Films with (11-20) faces: calculated minimum direct gap and ionisation energy

The table below lists the minimum direct gap and ionisation energy of 14 films with (11-20) faces, calculated with SCAN in VASP 6.6.1. All calculations start from structures relaxed beforehand with PBE.

```json
[
  {"crystal": "MgZnSeS(11-20)", "crystal structure": "P3m1", "film": "6.1 Å", "minimum direct gap (eV)": 3.13, "ionisation energy (eV)": 6.3},
  {"crystal": "Al4GaP5(11-20)", "crystal structure": "R3m", "film": "7.8 Å", "minimum direct gap (eV)": 1.86, "ionisation energy (eV)": 6.0},
  {"crystal": "Cd5Te4S(11-20)", "crystal structure": "R3m", "film": "9.2 Å", "minimum direct gap (eV)": 1.62, "ionisation energy (eV)": 5.7},
  {"crystal": "Ge(11-20)", "crystal structure": "P6_3/mmc", "film": "4.1 Å, H-capped", "minimum direct gap (eV)": 3.24, "ionisation energy (eV)": 5.6},
  {"crystal": "InN(11-20)", "crystal structure": "–", "film": "7 Å, In at the surface", "minimum direct gap (eV)": 0.79, "ionisation energy (eV)": 5.6},
  {"crystal": "CdHgTeSe(11-20)", "crystal structure": "R3m", "film": "4.6 Å", "minimum direct gap (eV)": 1.73, "ionisation energy (eV)": 5.6},
  {"crystal": "Al3Sb2As(11-20)", "crystal structure": "P3m1", "film": "4.3 Å", "minimum direct gap (eV)": 1.97, "ionisation energy (eV)": 5.5},
  {"crystal": "AlInAs2(11-20)", "crystal structure": "R3m", "film": "8.4 Å", "minimum direct gap (eV)": 1.50, "ionisation energy (eV)": 5.4},
  {"crystal": "GaInAsP(11-20)", "crystal structure": "R3m", "film": "8.3 Å", "minimum direct gap (eV)": 1.37, "ionisation energy (eV)": 5.3},
  {"crystal": "SiC(11-20)", "crystal structure": "P-6m2", "film": "10.8 Å", "minimum direct gap (eV)": 1.29, "ionisation energy (eV)": 5.2},
  {"crystal": "InAlSb2(11-20)", "crystal structure": "R3m", "film": "9.1 Å", "minimum direct gap (eV)": 1.11, "ionisation energy (eV)": 4.9},
  {"crystal": "GaInSb2(11-20)", "crystal structure": "P3m1", "film": "9.1 Å", "minimum direct gap (eV)": 1.02, "ionisation energy (eV)": 4.9},
  {"crystal": "Mg3Bi2(11-20)", "crystal structure": "P-3m1", "film": "4.7 Å", "minimum direct gap (eV)": 1.09, "ionisation energy (eV)": 4.7},
  {"crystal": "AlInBiSb(11-20)", "crystal structure": "R3m", "film": "9.2 Å", "minimum direct gap (eV)": 0.82, "ionisation energy (eV)": 4.7}
]
```

Among these crystals, Ge(11-20) has the largest minimum direct gap, at 3.24 eV, and InN(11-20) the smallest, at 0.79 eV. A crystal with a larger minimum direct gap usually also has a higher ionisation energy, with some exceptions. The trend does not hold for SiC(11-20) and InN(11-20). Although the minimum direct gap of SiC(11-20) is larger, at 1.29 eV compared with 0.79 eV, its ionisation energy is lower: 5.2 eV against 5.6 eV. Of the crystals in the table, 6 contain indium. Their mean minimum direct gap is 1.10 eV, against 1.99 eV for the others.